**Computed defect formation energy, gap between filled and empty levels, maximum shift of a host atom and outward shift of the neighbours in point defects in crystals that contain potassium**

Here you find 10 point defects in crystals that contain potassium with their defect formation energy, gap between filled and empty levels, maximum shift of a host atom and outward shift of the neighbours, all calculated with PBE using GPAW 26.7.0.

| crystal | crystal structure | defect | defect formation energy (eV) | gap between filled and empty levels (eV) | max. shift of a host atom (Å) | mean outward shift of neighbours (Å) |
|---|---|---|---|---|---|---|
| K4Li2AsP | Amm2 | K vacancy (site 2 of 2), −3% biaxial strain in the (001) plane, cell of 31 atoms | 1.24 | 0.000 | 0.657 | -0.128 |
| K2TiF6 | P-3m1 | K vacancy, cell of 26 atoms | 6.82 | 0.000 | 0.256 | 0.063 |
| KNaCl2 | R-3m | Na vacancy, cell of 27 atoms | 4.87 | 0.000 | 0.237 | 0.215 |
| KAgGeF6 | F-43m | K vacancy, cell of 35 atoms | 4.97 | 0.000 | 0.212 | 0.134 |
| KNaTe | Pnma | Te vacancy, cell of 23 atoms | 3.71 | 0.622 | 0.137 | -0.011 |
| KInS2 | R-3m | K vacancy, cell of 27 atoms | 3.04 | 0.000 | 0.123 | 0.019 |
| KBiF6 | Ia-3 | K vacancy, cell of 31 atoms | 7.81 | 0.000 | 0.118 | 0.071 |
| K2NaCl3 | P-3m1 | K vacancy, cell of 23 atoms | 5.10 | 0.000 | 0.115 | 0.108 |
| KNaLi2Se2 | P4mm | Na-on-K antisite, cell of 24 atoms | 0.14 | 2.106 | 0.080 | -0.044 |
| RbKH2 | R-3m | K-on-Rb antisite, cell of 28 atoms | -0.08 | 3.156 | 0.074 | -0.074 |

The outward shift of the neighbours ranges from -0.128 Å for the K vacancy in K4Li2AsP up to 0.215 Å for the Na vacancy in KNaCl2. I see a tendency for outward shift of the neighbours and defect formation energy to go up together, with some exceptions. Compare the Na vacancy in KNaCl2 with the K vacancy in K2TiF6: with outward shift of the neighbours values of 0.215 Å and 0.063 Å, the outward shift of the neighbours of the Na vacancy in KNaCl2 is larger. Its defect formation energy, however, is lower, at 4.87 eV against 6.82 eV. The K vacancy in KAgGeF6 and the K vacancy in KBiF6 do not follow the tendency either: the K vacancy in KAgGeF6 has the larger outward shift of the neighbours (0.134 Å against 0.071 Å), yet its defect formation energy is lower (4.97 eV against 7.81 eV).